### Young's modulus, density and longitudinal speed of sound of crystals of space group Pm-3m

The table lists the Young's modulus, density and longitudinal speed of sound of 8 crystals of space group Pm-3m. All values were calculated with PET-OMat-S in UPET.

| crystal | Young's modulus (GPa) | density (g/cm³) | longitudinal speed of sound (km/s) |
|---|---|---|---|
| Al8CoNi3 | 105.81 | 4.1 | 6.2 |
| Ba4SeS3 | 58.47 | 4.3 | 4.0 |
| Ni3RuSi8 | 115.55 | 5.0 | 6.5 |
| NiPd3Si8 | 32.40 | 5.4 | 5.2 |
| Sn3PbS4 | 66.49 | 5.6 | 4.0 |
| Sc3PbB | 160.86 | 5.7 | 5.5 |
| Ti3CdN | 179.32 | 6.1 | 6.3 |
| Fe3GeC | 287.56 | 8.1 | 6.7 |

The highest density belongs to Fe3GeC, at 8.1 g/cm³. The lowest density belongs to Al8CoNi3, at 4.1 g/cm³. As a rule, the density is higher where the Young's modulus is higher. The rule is not strict. Not every pair fits. For Al8CoNi3 the Young's modulus is 105.81 GPa and the density is 4.1 g/cm³. For NiPd3Si8 they are 32.40 GPa and 5.4 g/cm³. The density of Al8CoNi3 is lower, although its Young's modulus is higher.